### Crystals that contain oxygen: effective electron mass and volume per atom

Each row is one of 13 crystals that contain oxygen. The columns hold effective electron mass and volume per atom. The values come from PBE+D3(BJ) calculations run in CP2K 2026.2.

| crystal | structure | electron mass (mₑ) | volume per atom (Å³) |
|---|---|---|---|
| Na2LiN3O6 | Imm2 | 4.5 | 12.46 |
| La2O3 | P-3m1 | 1.0 | 16.48 |
| Cs2ZnSeSO6 | R-3m | 0.5 | 17.69 |
| SrAl2B2O7 | R32 | 0.5 | 14.18 |
| ZnSn5O6 | Pmm2 | 0.5 | 18.11 |
| MgZnH4O4 | C2/m | 0.4 | 8.17 |
| BaCaMgTeO6 | F-43m | 0.3 | 13.07 |
| Al2GaInO6 | R3 | 0.3 | 9.87 |
| PbO | P4/nmm | 0.3 | 20.94 |
| Bi2O3 | P-3m1 | 0.2 | 15.80 |
| Sb2O3 | P-3m1 | 0.2 | 14.50 |
| MgZnCd2Sn4O12 | R3 | 0.2 | 12.57 |
| SiSn3O8 | Cmmm | 0.2 | 11.33 |

Knowing the effective electron mass of a crystal here says little about its volume per atom. The volume per atom ranges from 8.17 Å³ for MgZnH4O4 to 20.94 Å³ for PbO.